Calculated volume per atom and band gap for crystals of space group Pmma that contain oxygen

The unnamed code was used with PBEsol for all entries. The table holds volume per atom and band gap. It covers 11 crystals of space group Pmma that contain oxygen.

| crystal | volume per atom (Å³) | band gap (eV) |
|---|---|---|
| Sr6GeSnO2 | 25.7 | 0.0 |
| YTaO4 | 21.9 | 1.0 |
| HfSnO4 | 20.3 | 2.9 |
| LaZrNO2 | 14.2 | 1.3 |
| LaHfNO2 | 13.9 | 1.3 |
| ZnCuO2 | 13.6 | 0.0 |
| ReWO6 | 13.4 | 0.0 |
| HfTiO4 | 12.6 | 2.1 |
| LaTiNO2 | 12.1 | 0.7 |
| TiWO4 | 11.2 | 0.0 |
| LuYAl2O6 | 10.0 | 4.5 |

Sort the crystals by volume per atom. The band gap then shows no clear order.